**Calculated values of band gap, electron affinity and ionisation energy across films that contain gallium**

For 9 films that contain gallium, the band gap, electron affinity and ionisation energy were calculated with LDA using CP2K, and the results are collected in the table below. The crystal structures were relaxed beforehand with PBEsol.

| crystal | crystal structure | film | band gap (eV) | electron affinity (eV) | ionisation energy (eV) |
|---|---|---|---|---|---|
| AlGaAsN(11-20) | P3m1 | 7.0 Å | 0.901 | 4.07 | 5.0 |
| Ga5InAs6(010) | Cm | 6.1 Å | 0.195 | 4.89 | 5.1 |
| AlGa2In2As5(11-20) | R3m | 8.3 Å | 1.029 | 4.06 | 5.1 |
| Ga2InN3(10-10) | – | 8 Å, In at the surface | 0.308 | 4.83 | 5.1 |
| Ga5As4P(11-20) | R3m | 4.0 Å | 1.545 | 3.80 | 5.3 |
| GaInN2(010) | – | 12 Å, In at the surface | 0.541 | 4.95 | 5.5 |
| Al2Ga2InP5(100) | I-4m2 | 3.9 Å | 1.659 | 3.99 | 5.6 |
| AlGa2N3(11-20) | P3m1 | 9.5 Å | 1.868 | 4.16 | 6.0 |
| GaAlN2(100) | Pmn2_1 | 7.9 Å | 2.234 | 3.80 | 6.0 |

The mean ionisation energy is 5.1 eV among the 4 crystals that contain arsenic and 5.6 eV among the rest. Sorting the table by band gap shows the ionisation energy generally increasing as well, with some exceptions. The tendency does not hold for AlGaAsN(11-20) and Ga5InAs6(010). The band gap is 0.901 eV for AlGaAsN(11-20) and 0.195 eV for Ga5InAs6(010), while the ionisation energy is 5.0 eV and 5.1 eV respectively, so the ionisation energy of AlGaAsN(11-20) is lower.